Calculations with LDA in CP2K gave the mean nearest-neighbour distance and density of 13 crystals of space group Pmm2 that contain germanium. These values are collected in the table.

```
crystal     mean nearest-neighbour distance (Å)  density (g/cm³)
Si3Ge5                                   2.3773              4.4
Si2GeSn                                  2.4227              4.5
Si5Ge6Sn                                 2.3873              4.5
Si3GeSnC3                                1.9593              4.8
Si4Ge6SnPb                               2.4063              5.3
SiGeSn2                                  2.5185              5.3
Ge5Sn3                                   2.5185              5.8
Ge5C3                                    2.0222              6.1
SiGeSnPb                                 2.5360              6.5
GeSn2C                                   2.2033              6.6
GeSn3C4                                  1.9832              6.7
Ni3Si2Ge                                 2.2883              7.4
SiGePb2                                  2.5300              7.5
```

The density and the mean nearest-neighbour distance are not clearly related here.